### Mean nearest-neighbour distance, electron affinity and surface energy of films with (100) faces

The table below lists mean nearest-neighbour distance, electron affinity and surface energy for 12 films with (100) faces. All values were calculated with r2SCAN in VASP.

| crystal | crystal structure | film | mean nearest-neighbour distance (Å) | electron affinity (eV) | surface energy (J/m²) |
|---|---|---|---|---|---|
| K5Br2Cl3(100) | C2/m | 6.6 Å | 2.98 | 1.6 | 0.443 |
| CdSb2(100) | Pna2_1 | 17.0 Å | 2.81 | 3.5 | 0.258 |
| Pb2SeS(100) | Pmn2_1 | 8.6 Å | 2.80 | 3.3 | 0.270 |
| AlIn2Sb3(100) | I-4m2 | 9.2 Å | 2.75 | 3.8 | 0.492 |
| Mg4HgTe5(100) | I-4 | 15.3 Å | 2.73 | 4.8 | 0.588 |
| AlGa4Sb5(100) | Imm2 | 8.7 Å | 2.65 | 3.9 | 0.587 |
| ZrS2(100) | Pca2_1 | 12.8 Å | 2.48 | 2.9 | 1.021 |
| B2Te5(100) | I4/m | 7.6 Å | 2.34 | 4.1 | 0.199 |
| ZrSeO(100) | P4/nmm | 5.5 Å | 2.32 | 3.9 | 1.052 |
| NiSi2P3(100) | Imm2 | 7.0 Å | 2.20 | 5.4 | 1.011 |
| HfSnO4(100) | C2/m | 15.8 Å | 2.05 | 3.7 | 1.375 |
| HfNbNO3(100) | P2_1 | 5.0 Å | 1.95 | 4.5 | 1.353 |

HfSnO4(100) comes out with the highest surface energy, 1.375 J/m². At the other end is B2Te5(100), with 0.199 J/m². Surface energy and mean nearest-neighbour distance mostly move in opposite directions. Where the surface energy is higher, the mean nearest-neighbour distance is usually smaller.

Compare AlIn2Sb3(100) with B2Te5(100). AlIn2Sb3(100) has the higher surface energy of the two, 0.492 J/m² against 0.199 J/m². Its mean nearest-neighbour distance is still larger, 2.75 Å against 2.34 Å. For the 3 crystals that contain oxygen, I get a mean surface energy of 1.260 J/m². The remaining ones give 0.541 J/m².